This table holds the band gap, transverse speed of sound and volume per atom for 6 crystals of two elements. None of it is measured: the numbers were computed with PBEsol+D3(BJ), using Quantum ESPRESSO 7.5.

| crystal | band gap (eV) | transverse speed of sound (km/s) | volume per atom (Å³) |
|---|---|---|---|
| BN (zinc blende) | 4.3 | 10.56 | 5.8 |
| AlN (zinc blende) | 3.2 | 6.02 | 10.3 |
| GaN (zinc blende) | 1.8 | 4.13 | 11.2 |
| InN (zinc blende) | 0.0 | 2.69 | 15.1 |
| AgBr (rock salt) | 0.5 | 1.27 | 21.9 |
| AgI (rock salt) | 0.2 | 1.47 | 25.5 |

On the whole, the volume per atom goes down as the transverse speed of sound goes up. Expect some exceptions. For AgI and AgBr the rule breaks down. The transverse speed of sound is 1.47 km/s for AgI and 1.27 km/s for AgBr, while the volume per atom is 25.5 Å³ for AgI and 21.9 Å³ for AgBr, so the volume per atom of AgI is larger. Look at BN 10.56 km/s, AlN 6.02 km/s, GaN 4.13 km/s, InN 2.69 km/s. One element is swapped for the next one down its group each time, and the transverse speed of sound decreases at every step.